Each row of the table is one of 6 crystals of space group P31m that contain selenium, and the columns give the lattice parameter c and elastic constant C33. These numbers were not measured but calculated, with PET-OMat-S+D3(BJ) in UPET.

```
crystal	c (Å)	C33 (GPa)
Sn3Se5S	6.00	35.6
MgZn3Be2Se6	6.37	124.2
MgZn3Hg2Se6	6.88	102.9
Cd6Te5Se	7.48	69.7
MgZn3Pb2Se6	7.53	72.9
MgZn3Sn2Se6	7.68	72.2
```

The crystal with the highest elastic constant C33 is MgZn3Be2Se6 (124.2 GPa), and the one with the lowest elastic constant C33 is Sn3Se5S (35.6 GPa). In this table, the elastic constant C33 and the lattice parameter c do not seem to be related in any clear way.